# Minimum direct gap, ionisation energy and electron affinity of films that contain oxygen

Calculated minimum direct gap, ionisation energy and electron affinity for 8 films that contain oxygen follow. Method: r2SCAN+D3(BJ), program: VASP. Geometry came from a prior PBEsol relaxation.

| crystal | crystal structure | film | minimum direct gap (eV) | ionisation energy (eV) | electron affinity (eV) |
|---|---|---|---|---|---|
| La2Zn2BiSbO2(100) | – | 8 Å, Bi at the surface | 0.456 | 2.9 | 2.4 |
| InCuO2(11-20) | P6_3/mmc | 6.6 Å | 0.578 | 4.7 | 4.2 |
| CdO(110) | zinc blende | 10.7 Å | 0.663 | 5.9 | 5.3 |
| BiAsTeO2(101) | – | 8 Å, As at the surface | 1.051 | 5.5 | 4.6 |
| GeO2(0001) | P3_221 | 5.7 Å | 2.416 | 8.5 | 6.1 |
| Bi2SO2(101) | I4/mmm | 3.6 Å | 2.586 | 5.3 | 3.2 |
| MgSiO3(100) | – | 12 Å, O at the surface | 5.479 | 8.1 | 2.8 |
| SiO2(100) | P4_32_12 | 7.6 Å | 6.521 | 8.5 | 2.0 |

The largest minimum direct gap in the table belongs to SiO2(100) (6.521 eV), the smallest to La2Zn2BiSbO2(100) (0.456 eV). The table shows a tendency for ionisation energy to follow minimum direct gap. Crystals with a larger minimum direct gap mostly have a higher ionisation energy. An exception: Bi2SO2(101) has a larger minimum direct gap than CdO(110) (2.586 eV, 0.663 eV), while its ionisation energy of 5.3 eV is lower than the 5.9 eV of CdO(110).